The table below collects the calculated effective hole mass, effective electron mass and mean nearest-neighbour distance of 10 crystals of 5 elements, obtained with r2SCAN in VASP 6.6.1.

\begin{tabular}{lrrr}
\hline
crystal & hole mass (mₑ) & electron mass (mₑ) & mean nearest-neighbour distance (Å) \\
\hline
Cs2CdPbBr5Cl (Pmmm) & 0.214 & 0.35 & 3.00 \\
Ga4B2SbAsP4 (C222) & 0.221 & 0.31 & 2.25 \\
Mg5Cd6HgTe6S6 (P31m) & 0.366 & 0.20 & 2.63 \\
MgZn5TeSe3S2 (Pm) & 0.376 & 0.16 & 2.41 \\
CsRbAgBiCl6 (F-43m) & 0.429 & 0.38 & 2.91 \\
YScAlInN4 (Pmm2) & 0.605 & 0.69 & 2.21 \\
Y2Sc4AlIn3N10 (C2) & 0.611 & 0.61 & 2.22 \\
Y4Hf2TiSnO14 (C2/m) & 1.109 & 1.81 & 2.08 \\
Ba2SrHf4SnO12 (I4/mmm) & 1.138 & 0.95 & 2.23 \\
K4NbVAg2S8 (F222) & 1.495 & 4.14 & 2.54 \\
\hline
\end{tabular}

Broadly, the effective electron mass and the effective hole mass move in the same direction: the larger the one, the larger the other, with some exceptions. An exception appears with Cs2CdPbBr5Cl and MgZn5TeSe3S2. Although Cs2CdPbBr5Cl has the larger effective electron mass (0.35 mₑ against 0.16 mₑ), its effective hole mass of 0.214 mₑ is smaller than the 0.376 mₑ of MgZn5TeSe3S2. The effective hole mass ranges from 0.214 mₑ for Cs2CdPbBr5Cl to 1.495 mₑ for K4NbVAg2S8.

Calculations of this kind do not show whether all of these crystals can be made, and some of them exist only on paper.